**Computed mean nearest-neighbour distance, density and band gap for crystals of space group R-3m that contain chlorine**

Calculated with PBE in VASP 6.6.1, the mean nearest-neighbour distance, density and band gap of 15 crystals of space group R-3m that contain chlorine are collected in the table below.

```
crystal      mean nearest-neighbour distance (Å)  density (g/cm³)  band gap (eV)
Sn2NCl                                     2.662            5.666          0.000
Cd2PCl                                     2.769            5.226          0.000
Sn2SbCl                                    3.103            5.340          0.000
In2PCl                                     2.869            4.776          0.000
Cu2ICl                                     2.716            5.861          0.000
Mg2AsCl                                    2.724            2.999          0.656
Mg8As4BrCl3                                2.730            3.157          0.703
CuBiCl4                                    2.429            4.574          0.755
LiCuCl2                                    2.572            3.432          1.768
LiAgCl2                                    2.664            3.899          2.487
BaCdCl2F2                                  2.713            4.199          2.646
GePbCl4                                    2.883            4.370          2.983
Li2ICl                                     2.759            3.295          3.394
K2ICl                                      3.332            2.560          3.729
Li2BrCl                                    2.644            2.830          5.023
```

The band gap and the density tend to move in opposite directions: crystals with a larger band gap mostly show a lower density. Compare GePbCl4 and Mg2AsCl. Although the band gap of GePbCl4 is larger (2.983 eV against 0.656 eV), its density (4.370 g/cm³) is higher than the 2.999 g/cm³ of Mg2AsCl. Averaged over the 4 crystals that contain lithium, the density comes to 3.364 g/cm³. For the others the mean is 4.430 g/cm³.